I used VASP with HSEsol to calculate the band gaps of 10 crystals that contain lead. The table collects the results. The structures used here were relaxed beforehand with PBEsol. The mean atomic mass in the table is not a calculated result. It follows from the formula.

```
crystal,band gap (eV),mean atomic mass (u)
BaSn2PbSe6 (P4/mmm),0.000,105.6
Cu2SnPbTe4 (I-4),0.000,120.4
TiPbSeO2 (Pmm2),0.263,73.2
Pb4Se3S (P4/mmm),0.597,137.2
ZrTiPb2O6 (P4/mbm),2.498,64.9
ZrTi2Pb3O9 (Pmm2),3.326,63.5
ScPb2SbO6 (Fm-3m),3.790,67.7
ZrTiPb2O6 (R3m),4.063,64.9
BaZrSnPbO6 (Pmm2),4.452,65.0
BaZr2PbO6 (Amm2),4.555,62.3
```

A similar mean atomic mass does not mean a similar band gap here: ZrTiPb2O6 (P4/mbm) (64.9 u) and BaZrSnPbO6 (65.0 u) have a band gap of 2.498 eV and 4.452 eV. In most pairs of crystals, the one with the higher mean atomic mass has the smaller band gap.

One deviation concerns BaZrSnPbO6 and ZrTi2Pb3O9: with 65.0 u against 63.5 u, BaZrSnPbO6 has the higher mean atomic mass, yet its band gap, 4.452 eV, is larger than the 3.326 eV of ZrTi2Pb3O9. I find another exception in Pb4Se3S versus BaSn2PbSe6. The mean atomic mass is higher for Pb4Se3S, 137.2 u against 105.6 u, but the band gap of Pb4Se3S (0.597 eV) is larger than that of BaSn2PbSe6 (0.000 eV). For the crystals that contain oxygen, 7 in all, the band gap averages 3.278 eV, while the others average 0.199 eV.